**Density and volume per atom of crystals that contain silver**

In this section I turn to 20 crystals that contain silver. Their density and volume per atom, as listed below, come from calculations with PBEsol that I carried out in Quantum ESPRESSO 7.5.

```
crystal             density (g/cm³)  volume per atom (Å³)
Cu2AgIr (C2/m)               13.084                 13.55
InAg2Au (P-6m2)              12.095                 18.11
CaAg3Pt2 (P6/mmm)            11.014                 18.94
AgAuPdSn2 (P3m1)             10.753                 20.03
TaAlNiAg (F-43m)             10.509                 14.79
Cu2AgSn (Pmm2)                9.564                 15.35
LiAg5Sn2 (Pm)                 9.206                 17.67
Ag2PdO2 (Immm)                8.829                 13.32
InAgO (Cmme)                  7.397                 17.86
Ni4CuAgTe8 (F-43m)            7.394                 22.89
AgReO4 (I4_1/a)               7.345                 13.49
AgAu2PSe4 (I-42m)             7.325                 24.05
AgNbO3 (R3c)                  6.871                 12.02
YAgTe2 (P-42_1m)              6.655                 28.19
Cr2CuAgO4 (C2/m)              6.283                 11.21
In2AgN (P4/mmm)               6.131                 23.80
VAgO3 (R-3)                   5.918                 11.61
NaAgO (P4_2/mmc)              5.558                 14.63
Cu2Ag3Cl5 (C2/m)              4.925                 21.17
CsMgAgSe2 (P-4m2)             4.653                 30.20
```

The density ranges from 4.653 g/cm³ for CsMgAgSe2 to 13.084 g/cm³ for Cu2AgIr. For these crystals, volume per atom and density seem to vary independently of one another. In g/cm³, the density is 1.6605 times the ratio of the mean atomic mass in u to the volume per atom in Å³. Similar volumes per atom do not imply similar densities, as InAg2Au and InAgO show: 18.11 Å³ and 17.86 Å³ in volume per atom, but 12.095 g/cm³ and 7.397 g/cm³ in density.